Results for minimum direct gaps of crystals that contain thallium

Below, 9 crystals that contain thallium are listed together with their minimum direct gaps, which were obtained from PBEsol calculations in GPAW. The structures used here had been relaxed beforehand with r2SCAN. The values of mean atomic mass were obtained from the formula, not from the calculations.

| crystal | structure | mean atomic mass (u) | minimum direct gap (eV) |
|---|---|---|---|
| TlBiS2 | R-3m | 119.37 | 0.3 |
| TlAg3Se2 | C2/m | 114.32 | 0.4 |
| TaTlS3 | Pnma | 96.30 | 0.5 |
| InTlSe2 | I4/mcm | 119.29 | 0.5 |
| InTlTe2 | I4/mcm | 143.60 | 0.7 |
| InTlS2 | I4/mcm | 95.83 | 0.8 |
| ScTlAg2S4 | I-4 | 74.16 | 0.9 |
| Tl2SnBiAsS6 | P3 | 91.25 | 1.1 |
| TlPbI3 | cubic perovskite | 158.46 | 1.3 |

The mean atomic mass does not follow the minimum direct gap in any clear way here. No monotonic trend of the minimum direct gap is found down the group in the series InTlS2 0.8 eV, InTlSe2 0.5 eV, InTlTe2 0.7 eV.